### Calculated effective electron mass and minimum direct gap of crystals of three elements

For each of 12 crystals of three elements, the effective electron mass and minimum direct gap were calculated with AM05 using VASP and are given in the table below. Structural relaxation was done separately, with PBEsol, prior to these calculations.

```
crystal          electron mass (mₑ)  minimum direct gap (eV)
WSnO5 (Pmc2_1)                0.379                    0.683
TiSiO4 (I4_1md)               1.913                    1.525
ZrSi4C5 (I-4)                 0.957                    1.942
Al2AsP (R3m)                  0.318                    2.193
Mg3Zn2O5 (R-3m)               0.320                    2.422
SnSiO4 (I4_1md)               0.285                    2.470
AlInO3 (R3c)                  0.289                    2.498
AlBiO3 (R3c)                  0.413                    3.009
Si3Ge3N8 (R3)                 0.369                    3.182
HfSi5N8 (I-4)                 0.838                    3.447
Si5GeN8 (Pm)                  0.490                    4.131
BaClF (P4/nmm)                0.557                    5.354
```

In this table, the minimum direct gap and the effective electron mass show no clear relation.